For 8 crystals that contain lithium we calculated the densities of states near the Fermi level with LDA, using GPAW, and collected the results in the table below. All crystal structures were first relaxed with PBE, and the calculations were then done on those structures. Unlike the other columns, the mean atomic mass does not come from the calculations but from the formula of each crystal.

```
crystal             DOS within 0.2 eV of the Fermi level (states/eV per atom)  mean atomic mass (u)
Li2FeOsN6 (R-3)                                                         0.722                  34.4
Na2LiSn (P6_3/mmc)                                                      0.751                  42.9
Li2PtOsO6 (R-3)                                                         0.423                  49.5
LiAg (CsCl type)                                                        0.291                  57.4
Li2Ta2P3Cl3 (Amm2)                                                      0.374                  57.5
LiGaTeS (P3m1)                                                          0.254                  59.1
LiAg2Ge (Heusler)                                                       0.254                  73.8
LiZnSn2 (P-3m1)                                                         0.357                  77.4
```

Across the table, a higher mean atomic mass tends to go with a lower density of states near the Fermi level. LiZnSn2 and LiGaTeS go against this tendency. LiZnSn2 has the higher mean atomic mass of the two (77.4 u against 59.1 u), yet its density of states near the Fermi level (0.357 states/eV per atom) is higher than that of LiGaTeS (0.254 states/eV per atom).